### Effective electron mass and effective hole mass in crystals that contain sulfur, computed values

Calculated values only: effective electron mass and effective hole mass of 17 crystals that contain sulfur, obtained with FLEUR MaX-R8.1 at the LDA (VWN) level. All calculations start from structures relaxed with PBE+D3(BJ).

| crystal | electron mass (mₑ) | hole mass (mₑ) |
|---|---|---|
| PtSnS4 (P2/m) | 0.451 | 0.5 |
| SiSeS (P3m1) | 0.309 | 0.5 |
| WMoS4 (P-6m2) | 0.531 | 0.7 |
| In2SeS (P-6m2) | 0.071 | 0.1 |
| Sn3SeS5 (P3m1) | 0.343 | 0.5 |
| ZrPtS4 (P2/m) | 0.400 | 0.5 |
| W2Se3S (P3m1) | 0.457 | 0.8 |
| HgS (P3_221) | 0.850 | 0.9 |
| MoS2 (P6_3/mmc) | 0.558 | 0.7 |
| MoSeS (P6_3mc) | 0.525 | 0.8 |
| HfS2 (CdI2 type) | 0.524 | 0.6 |
| Sn3Se4S2 (R3) | 0.278 | 0.6 |
| InS (P6_3/mmc) | 0.110 | 0.2 |
| WSeS (P-3m1) | 0.487 | 0.8 |
| WS2 (P6_3/mmc) | 0.483 | 0.6 |
| SiSn3S8 (P-3m1) | 0.482 | 1.0 |
| Hf3Se2S4 (P3m1) | 0.497 | 0.3 |

Between In2SeS (0.071 mₑ) and HgS (0.850 mₑ) lies the whole spread of effective electron mass in this table. Sorting by effective hole mass puts the crystals roughly, but not strictly, in order of rising effective electron mass. Compare Sn3Se4S2 with Hf3Se2S4. The effective hole mass of Sn3Se4S2 is 0.6 mₑ, that of Hf3Se2S4 0.3 mₑ, and yet the effective electron mass of Sn3Se4S2 (0.278 mₑ) is smaller than that of Hf3Se2S4 (0.497 mₑ).